The table below collects the minimum direct gap and energy above the bulk of 11 sheets that contain tin, all of which were calculated with r2SCAN+D3(BJ) in VASP 6.6.1.

```
crystal             form  minimum direct gap (eV)  energy above the bulk (J/m²)
CdSn5O6     single layer                     1.75                           0.6
SnF4            2 layers                     4.61                           0.5
ZnSn3O4         3 layers                     1.86                           0.5
Zr2PtSnS8   single layer                     1.34                           0.3
TiSn2Se3S3      3 layers                     0.64                           0.3
ZrHfSn2S8       2 layers                     1.85                           0.3
CdSnS2      single layer                     1.07                           0.3
Sn3Se5S         4 layers                     0.99                           0.3
ZrPtSn2Se8  single layer                     0.68                           0.3
Sn2SeS3         4 layers                     1.16                           0.3
TiSn3SeS7   single layer                     0.83                           0.3
```

Within this set, SnF4 has the largest minimum direct gap, at 4.61 eV, whereas TiSn2Se3S3 has the smallest minimum direct gap, at 0.64 eV. There is a general tendency for the minimum direct gap to increase along with the energy above the bulk: a higher energy above the bulk usually goes together with a larger minimum direct gap. CdSn5O6 runs against this tendency: its energy above the bulk of 0.6 J/m² is higher than that of SnF4 (0.5 J/m²), yet its minimum direct gap, 1.75 eV, is smaller than the 4.61 eV found for SnF4. The mean minimum direct gap is 0.86 eV among the 5 crystals that contain selenium and 2.08 eV among those that do not.